Listed below are 8 crystals of space group I-42d that contain selenium together with their formation energy, lattice parameter a and minimum direct gap. The values come from HSE06 calculations performed in the unnamed plane-wave code. The mean atomic mass requires no calculation beyond the chemical formula of each crystal.

| crystal | formation energy (eV/atom) | mean atomic mass (u) | a (Å) | minimum direct gap (eV) |
|---|---|---|---|---|
| CuBSe2 | −0.24 | 58 | 5.3243 | 2.38 |
| GaCuSe2 | −0.64 | 73 | 5.6499 | 1.36 |
| ScCuSe2 | −1.19 | 67 | 5.7585 | 2.40 |
| AgBSe2 | −0.15 | 69 | 5.7740 | 2.65 |
| InCuSe2 | −0.60 | 84 | 5.8299 | 0.84 |
| AlAuSe2 | −0.60 | 95 | 5.8943 | 1.15 |
| ScAgSe2 | −1.17 | 78 | 6.0754 | 2.98 |
| InAgSe2 | −0.55 | 95 | 6.1685 | 0.96 |

There is a general tendency for the lattice parameter a to increase along with the mean atomic mass, with some departures from it. The trend does not hold for GaCuSe2 and ScCuSe2. Although the mean atomic mass of GaCuSe2 is higher (73 u compared with 67 u), its lattice parameter a of 5.6499 Å is smaller than the 5.7585 Å of ScCuSe2. The 4 crystals that contain copper have a mean lattice parameter a of 5.6406 Å, compared with 5.9780 Å for the others.